The table below covers 10 crystals of the Cu3Au type. Its columns give the maximum atomic orbital moment, density of states near the Fermi level and maximum atomic spin moment. None of these values was measured. They come from r2SCAN+SOC calculations in VASP 6.6.1. The geometry of each crystal was relaxed earlier, using r2SCAN. Unlike the other columns, the mean atomic mass depends only on the formula.

| crystal | max. orbital moment of an atom (μB) | DOS within 0.2 eV of the Fermi level (states/eV per atom) | mean atomic mass (u) | max. spin moment of an atom (μB) |
|---|---|---|---|---|
| Ni3Pt | 0.101 | 1.3 | 92.8 | 0.836 |
| Fe3Pt | 0.086 | 1.0 | 90.7 | 3.053 |
| Co3Pt | 0.076 | 0.7 | 93.0 | 2.061 |
| CoAg3 | 0.075 | 0.3 | 95.6 | 1.993 |
| FePd3 | 0.061 | 0.6 | 93.8 | 3.505 |
| Fe3As | 0.054 | 0.4 | 60.6 | 2.875 |
| FeNi3 | 0.047 | 0.6 | 58.0 | 3.170 |
| CrRh3 | 0.037 | 1.0 | 90.2 | 2.876 |
| Mn3Sn | 0.007 | 1.1 | 70.9 | 3.746 |
| Mn3Ge | 0.003 | 0.6 | 59.4 | 3.190 |

- The maximum atomic spin moment and the maximum atomic orbital moment mostly move in opposite directions here. Where the maximum atomic spin moment is larger, the maximum atomic orbital moment is usually smaller.
- Take FePd3 and CrRh3. The maximum atomic spin moment of FePd3 is larger, 3.505 μB against 2.876 μB. But its maximum atomic orbital moment is larger, 0.061 μB against 0.037 μB.
- Fe3Pt against CoAg3 breaks the tendency too. The maximum atomic spin moment is 3.053 μB for Fe3Pt and 1.993 μB for CoAg3, so Fe3Pt has the larger maximum atomic spin moment. Even so, Fe3Pt has the larger maximum atomic orbital moment, with 0.086 μB against 0.075 μB.
- Here is a pair with almost the same maximum atomic spin moment: FeNi3 at 3.170 μB, Mn3Ge at 3.190 μB. The maximum atomic orbital moment tells them apart. It is 0.047 μB for FeNi3 and 0.003 μB for Mn3Ge.
- The largest maximum atomic spin moment belongs to Mn3Sn (3.746 μB). The smallest maximum atomic spin moment belongs to Ni3Pt (0.836 μB).
- The mean maximum atomic spin moment is 1.983 μB for the 3 crystals that contain platinum. It is 3.051 μB for all the others.